The table lists 14 films that contain aluminium together with their ionisation energy, electron affinity and minimum direct gap, as calculated with PBE0@PBE in GPAW 26.7.0. All geometries come from an earlier relaxation with PBEsol.

```
crystal           crystal structure                     film  ionisation energy (eV)  electron affinity (eV)  minimum direct gap (eV)
AlGaB2N4(11-20)                P3m1                    5.7 Å                   6.311                     2.3                     4.05
Al2GaIn3N6(010)                  Cm                    5.0 Å                   6.278                     4.0                     2.32
Li3Al2GaO6(100)                C2/m                   13.0 Å                   6.724                     1.8                     4.91
Al2Ga5N7(110)                     –  11 Å, Al at the surface                   6.773                     3.1                     3.76
YAlN2(11-20)                   P3m1                    5.2 Å                   4.909                     1.8                     3.12
AlInAs2(11-20)                  R3m                    8.3 Å                   5.875                     3.4                     2.61
AlIn2Sb3(11-20)                P3m1                    4.5 Å                   5.542                     3.1                     2.54
Al2SbAs(11-20)                 P3m1                    4.2 Å                   6.197                     3.2                     3.09
AlN(10-10)                 wurtzite                   10.8 Å                   6.974                     2.3                     4.75
InAlN2(110)                   I-42d                   10.0 Å                   6.539                     3.7                     3.00
AlGaIn2As3P(010)                 Cm                    4.1 Å                   6.064                     3.1                     3.23
Al2GaAs2P(11-20)               P3m1                    7.9 Å                   6.113                     3.7                     2.77
AlInO3(10-10)              P6_3/mmc                   11.3 Å                   7.214                     3.5                     3.76
AlAs(11-20)                wurtzite                   12.0 Å                   6.166                     3.3                     2.92
```

Of the crystals in the table, Li3Al2GaO6(100) has the largest minimum direct gap, at 4.91 eV, and Al2GaIn3N6(010) the smallest, at 2.32 eV. On the whole, the minimum direct gap goes down as the electron affinity goes up, although some crystals may not fit the trend. AlInO3(10-10) and AlIn2Sb3(11-20) go against this. The electron affinity of AlInO3(10-10) is larger (3.5 eV versus 3.1 eV), but its minimum direct gap, 3.76 eV, is larger than the 2.54 eV of AlIn2Sb3(11-20). A further exception is Al2Ga5N7(110) compared with YAlN2(11-20). Although the electron affinity of Al2Ga5N7(110) is larger (3.1 eV versus 1.8 eV), its minimum direct gap is larger (3.76 eV versus 3.12 eV). Averaged over the 6 crystals that contain indium, the minimum direct gap is 2.91 eV. The other crystals average 3.67 eV.